Listed below are 8 films with (001) faces together with their mean nearest-neighbour distance, work function and surface energy, each obtained from a PBE calculation in Quantum ESPRESSO.

```
crystal       crystal structure    film  mean nearest-neighbour distance (Å)  work function (eV)  surface energy (J/m²)
Sc2AlN3(001)               Immm   4.6 Å                                 2.10                 3.2                    2.9
Ni2SiGe(001)             P2_1/m   5.8 Å                                 2.30                 4.3                    1.3
Co(001)                     fcc   7.0 Å                                 2.44                 4.6                    2.5
NiPdGe(001)              P4/nmm  12.6 Å                                 2.45                 4.4                    1.0
TiSiGe(001)                C2/c   8.7 Å                                 2.53                 3.8                    1.7
TiGe2(001)                 Fddd   6.6 Å                                 2.65                 4.0                    1.5
InP(001)              rock salt  11.1 Å                                 2.72                 4.6                    0.3
Al5Cd(001)                 P2/m  14.4 Å                                 2.87                 4.0                    0.8
```

Crystals with a higher surface energy tend, on the whole, to have a smaller mean nearest-neighbour distance. An exception is TiSiGe(001) compared with Ni2SiGe(001): although the surface energy of TiSiGe(001) is higher (1.7 J/m² against 1.3 J/m²), its mean nearest-neighbour distance is larger (2.53 Å against 2.30 Å). In the same way, although the surface energy of TiGe2(001) (1.5 J/m²) is higher than that of NiPdGe(001) (1.0 J/m²), the mean nearest-neighbour distance of TiGe2(001) (2.65 Å) is larger than that of NiPdGe(001) (2.45 Å). In terms of surface energy, Sc2AlN3(001) (2.9 J/m²) and InP(001) (0.3 J/m²) mark the two ends of the range.